A table of volume per atom and density for crystals of space group I4/mmm

The volume per atom and density shown below were not measured but calculated, with PBEsol in GPAW 26.7.0, for 13 crystals of space group I4/mmm. The values of mean atomic mass are not outcomes of the calculations but follow from the formula of each crystal.

```
crystal      volume per atom (Å³)  mean atomic mass (u)  density (g/cm³)
Ba2Bi                       43.33                161.21            6.178
RbI3                        40.79                116.54            4.745
Cs2SnPbBr6                  39.46                107.12            4.508
Nb2S5                       33.59                 49.44            2.445
NaYBi                       31.62                106.96            5.617
SnPb2SeS2                   25.76                112.70            7.265
SrLi2Ta2Se7                 22.43                 84.68            6.270
LaFe2Ge2                    16.77                 79.17            7.838
Ti2Ag                       16.58                 67.87            6.798
LuIr2Si2                    15.87                123.12           12.884
LaCo2P2                     15.47                 63.74            6.843
CaC2                        15.39                 21.37            2.305
Ti2Nb2C3N                   10.34                 41.45            6.656
```

Of all the crystals listed, Ba2Bi has the largest volume per atom (43.33 Å³) and Ti2Nb2C3N the smallest (10.34 Å³). The volume per atom and the mean atomic mass generally go up together here: where the volume per atom is larger, the mean atomic mass is usually higher too. Not every pair follows the trend, however. Nb2S5 has a larger volume per atom than LuIr2Si2, with 33.59 Å³ compared with 15.87 Å³, but its mean atomic mass of 49.44 u is lower than the 123.12 u of LuIr2Si2.